For 10 films with (001) faces that contain fluorine, the ionisation energy and band gap were calculated with PBEsol using CP2K, and the results are collected in the table below.

```
crystal,crystal structure,film,ionisation energy (eV),band gap (eV)
MgF2(001),rutile,13.7 Å,7.72,5.9
CdPbF4(001),–,"8 Å, Cd at the surface",7.40,3.6
NaZnF3(001),Pnma,5.4 Å,7.12,3.9
NaF(001),rock salt,4.7 Å,6.76,5.7
SnPbF4(001),–,"8 Å, Sn at the surface",6.46,3.8
PbF2(001),–,"8 Å, Pb at the surface",6.39,4.3
Sr10Br2N5F3(001),–,"13 Å, Br at the surface",4.10,1.2
Sr10N5Cl2F3(001),–,"13 Å, Cl at the surface",3.29,1.3
ZrNF(001),P2_1/c,7.9 Å,3.06,1.7
Sr10H2N5F3(001),–,"13 Å, H at the surface",2.51,1.6
```

Of the crystals in the table, MgF2(001) has the largest band gap (5.9 eV) and Sr10Br2N5F3(001) the smallest band gap (1.2 eV). There is a general tendency for the ionisation energy to rise with the band gap: a larger band gap mostly goes with a higher ionisation energy. The trend does not hold everywhere. Compare PbF2(001) and CdPbF4(001), with a band gap of 4.3 eV and 3.6 eV respectively. Although PbF2(001) has the larger band gap, its ionisation energy of 6.39 eV is lower than the 7.40 eV found for CdPbF4(001). The 4 crystals that contain nitrogen have a mean band gap of 1.4 eV, compared with 4.5 eV for the others.